### Calculated Young's modulus, formation energy, band gap and lattice parameter a for crystals of space group P2_1

For 10 crystals of space group P2_1 we computed the Young's modulus, formation energy, band gap and lattice parameter a with r2SCAN in the unnamed plane-wave code, and the results are collected in the table.

| crystal | Young's modulus (GPa) | formation energy (eV/atom) | band gap (eV) | a (Å) |
|---|---|---|---|---|
| SiGeN2O | 193.9 | -1.240 | 4.5 | 5.36 |
| HfSiN2O | 114.6 | -1.991 | 4.2 | 5.85 |
| ZrSiN2O | 103.6 | -1.952 | 3.7 | 5.90 |
| YNbO4 | 197.9 | -3.366 | 3.2 | 5.20 |
| Zr2TeSO2 | 122.8 | -2.465 | 1.9 | 5.90 |
| Ru2SiGe | 258.8 | -0.449 | 0.2 | 4.77 |
| Mn2SiGe | 224.7 | -0.182 | 0.0 | 4.66 |
| Re2SiGe | 237.7 | -0.051 | 0.0 | 4.83 |
| NiRuSi2 | 277.1 | -0.593 | 0.0 | 4.56 |
| Co2SiGe | 272.4 | -0.237 | 0.0 | 4.48 |

In the Young's modulus column the two ends are NiRuSi2 and ZrSiN2O: NiRuSi2 has the highest Young's modulus with 277.1 GPa, and ZrSiN2O the lowest Young's modulus with 103.6 GPa. Most crystals with a higher Young's modulus show a smaller lattice parameter a, but this holds as a tendency rather than a rule. Compare Zr2TeSO2 with HfSiN2O. Although Zr2TeSO2 has a higher Young's modulus (122.8 GPa versus 114.6 GPa), its lattice parameter a is larger (5.90 Å versus 5.85 Å). Averaged over the 5 crystals that contain oxygen, the Young's modulus is 146.6 GPa. For the remaining crystals the average is 254.1 GPa.